The table below lists the elastic constant C33, shear modulus, lattice parameter c and elastic constant C13 of 7 crystals of space group R3m that contain arsenic, calculated with LDA in GPAW.

```
crystal  C33 (GPa)  shear modulus (GPa)  c (Å)  C13 (GPa)
GaAlAs2     149.13                42.66  19.51       39.2
AlBAs2      239.96                62.41  18.46       46.9
GaInAsP     143.03                38.41  19.84       40.4
Al2SbAs     126.82                34.68  20.37       34.9
AlInAs2     128.42                34.05  20.18       37.8
GaTlAsP     130.19                34.28  20.04       37.0
Al2AsP      159.55                44.09  19.18       44.3
```

Of all the crystals here, AlBAs2 has the highest shear modulus (62.41 GPa), while AlInAs2 has the lowest (34.05 GPa). As a rule, a higher shear modulus goes with a smaller lattice parameter c in this table, with some exceptions. Compare Al2SbAs and AlInAs2: the shear modulus is higher for Al2SbAs (34.68 GPa, against 34.05 GPa), but the lattice parameter c is larger (20.37 Å, against 20.18 Å).